In the table below, 6 crystals of space group R3 that contain gold are listed together with their lattice parameter a and formation energy, which were calculated with PET-OMAD-S using UPET.

\begin{tabular}{lrr}
\hline
crystal & a (Å) & formation energy (eV/atom) \\
\hline
InAu4Bi & 5.556 & -0.054 \\
CuAuSn2 & 7.357 & -0.132 \\
CuAgAu4Sn6 & 7.449 & -0.143 \\
InAgAu4 & 5.052 & -0.096 \\
InAu4Sb & 5.535 & -0.035 \\
InAu4Sn & 5.559 & -0.086 \\
\hline
\end{tabular}

As a rule, the crystals with the higher formation energy are those with the smaller lattice parameter a. An exception is found in InAu4Bi and InAgAu4: InAu4Bi has the higher formation energy of the two (-0.054 eV/atom against -0.096 eV/atom), yet its lattice parameter a is larger than that of InAgAu4 (5.556 Å against 5.052 Å).